## Computed effective hole mass, elastic constant C33, elastic constant C44 and volume per atom for crystals of space group R3m

Calculated values of the effective hole mass, elastic constant C33, elastic constant C44 and volume per atom are reported for 6 crystals of space group R3m. The unnamed code was used throughout, with rVV10 as the method.

```
crystal   hole mass (mₑ)  C33 (GPa)  C44 (GPa)  volume per atom (Å³)
MoSe2              0.950       50.9         14                 21.30
InBiS3             0.647       41.8         11                 24.94
Sc2TeSe2           0.413       49.9         12                 26.34
Ge4SeS3            0.408       37.9         30                 22.70
InSbSe3            0.365       42.1          9                 27.36
Al2TeSe            0.311       35.1          9                 28.77
```

Among the crystals considered, MoSe2 has the highest elastic constant C33, at 50.9 GPa, while the lowest elastic constant C33, 35.1 GPa, is obtained for Al2TeSe. A tendency for the elastic constant C33 to be higher in crystals whose effective hole mass is larger can be seen in the table. Contrary to this tendency, InBiS3 has a larger effective hole mass than Sc2TeSe2 (0.647 mₑ against 0.413 mₑ), while its elastic constant C33 is lower (41.8 GPa against 49.9 GPa). Although Sc2TeSe2 and Ge4SeS3 have nearly equal values of the effective hole mass, 0.413 mₑ and 0.408 mₑ, the elastic constant C33 is 49.9 GPa for Sc2TeSe2 and 37.9 GPa for Ge4SeS3.